On the minimum direct gap, effective hole mass and effective electron mass of crystals of three elements

This section turns to 15 crystals of three elements, whose minimum direct gap, effective hole mass and effective electron mass were computed with PBEsol as implemented in SIESTA and are listed in the table that follows. The crystal structures used in these calculations had previously been relaxed with r2SCAN. Unlike the other columns, the mean atomic mass is not calculated but simply follows from the formula of each crystal.

| crystal | structure | minimum direct gap (eV) | hole mass (mₑ) | mean atomic mass (u) | electron mass (mₑ) |
|---|---|---|---|---|---|
| WSnO5 | Pmc2_1 | 1.53 | 4.481 | 54.65 | 1.4 |
| Si3SnO8 | P3m1 | 3.25 | 1.957 | 27.58 | 1.0 |
| LuScO3 | R3m | 3.31 | 0.890 | 53.58 | 0.9 |
| HfSi3O8 | P3m1 | 4.94 | 1.570 | 32.56 | 0.8 |
| Cs4Au6S5 | P31m | 2.35 | 2.828 | 124.92 | 0.7 |
| SrCO3 | R-3c | 4.78 | 2.474 | 29.53 | 0.7 |
| LuSbO3 | R-3 | 3.17 | 3.797 | 68.95 | 0.6 |
| Sr3Hf2O7 | I4/mmm | 3.79 | 1.348 | 60.99 | 0.5 |
| SnSiO4 | P2 | 2.15 | 4.393 | 35.13 | 0.5 |
| VCoSi | half-Heusler | 1.04 | 0.688 | 45.99 | 0.3 |
| Mg5Zn2O7 | C2/m | 3.65 | 2.169 | 26.02 | 0.3 |
| Al3InN4 | Cm | 2.56 | 0.607 | 31.47 | 0.3 |
| Zr3HfS8 | P-4m2 | 0.74 | 0.357 | 59.05 | 0.2 |
| YInN2 | I4_1/amd | 1.28 | 0.624 | 57.94 | 0.2 |
| ScIn3C3 | P6_3/mmc | 0.49 | 0.183 | 60.78 | 0.1 |

Looking across the table, the effective hole mass is mostly larger where the effective electron mass is larger, even if this does not hold for every pair of crystals. LuScO3 runs against this tendency: its effective electron mass of 0.9 mₑ is larger than that of SnSiO4 (0.5 mₑ), yet its effective hole mass, 0.890 mₑ, is smaller than the 4.393 mₑ found for SnSiO4. For the 3 crystals that contain tin, the effective electron mass averages 1.0 mₑ, whereas for the remaining crystals it averages 0.5 mₑ.